Lead-doped crystals that contain fluorine: maximum gap near the Fermi level and distance to the site's neighbours

The table below gives calculated maximum gap near the Fermi level and distance to the site's neighbours for 6 lead-doped crystals that contain fluorine, obtained with PBEsol as implemented in GPAW 26.7.0.

```
crystal    crystal structure                             defect  max. gap near the Fermi level (eV)  mean distance to neighbours (Å)
Cs2AgBiF6              Fm-3m         Pb-doped, cell of 40 atoms                               2.456                             2.41
NaHF2                   R-3m         Pb-doped, cell of 32 atoms                               4.602                             2.60
NaTlF2                  R-3m         Pb-doped, cell of 28 atoms                               2.031                             2.44
BaF2                fluorite         Pb-doped, cell of 24 atoms                               5.757                             2.59
TlGeF3                     –  Pb-doped, sheet, cell of 20 atoms                               2.433                             2.97
AlF3                    Cmcm         Pb-doped, cell of 24 atoms                               4.686                             2.22
```

Within this table, maximum gap near the Fermi level and distance to the site's neighbours show no clear relationship.